**Computed maximum atomic spin moments for a set of crystals of space group P4mm**

Calculations with PBEsol, carried out in GPAW, gave the maximum atomic spin moments of 14 crystals of space group P4mm shown in the table. The mean atomic mass in the table was obtained from the chemical formula and was not a result of the calculations.

```
crystal        max. spin moment of an atom (μB)  mean atomic mass (u)
Co2NiPtSi2Ge2                              0.21                 71.63
Li4Fe4BiAs3                                0.40                 57.07
Al5Co2NiCu2                                0.43                 43.86
CuPb2H4Br2O4                               0.61                 54.29
Al3CoPtRh                                  0.64                 72.98
FeCu2MoSb2                                 2.09                 87.07
Mn3GaCo3Ge                                 2.15                 60.50
NaLiFe2Sb2                                 2.24                 64.19
Mn3GaCo3Sn                                 2.52                 66.26
Fe2CoPt                                    2.83                 91.43
Fe2CoPd                                    2.87                 69.26
Mn3GaCo3Pb                                 2.90                 77.32
Mn2FeCoNi2Pt2                              3.26                 91.53
BaCaMn2Bi4                                 3.52                140.40
```

In most cases, a higher mean atomic mass was accompanied by a larger maximum atomic spin moment. The trend was broken by Co2NiPtSi2Ge2 and Mn3GaCo3Ge: although the mean atomic mass was higher for Co2NiPtSi2Ge2 (71.63 u) than for Mn3GaCo3Ge (60.50 u), the maximum atomic spin moment of Co2NiPtSi2Ge2 was smaller, at 0.21 μB against 2.15 μB. Grouping the crystals showed that the 5 that contain manganese had an average maximum atomic spin moment of 2.87 μB, while the remaining ones had an average of 1.37 μB.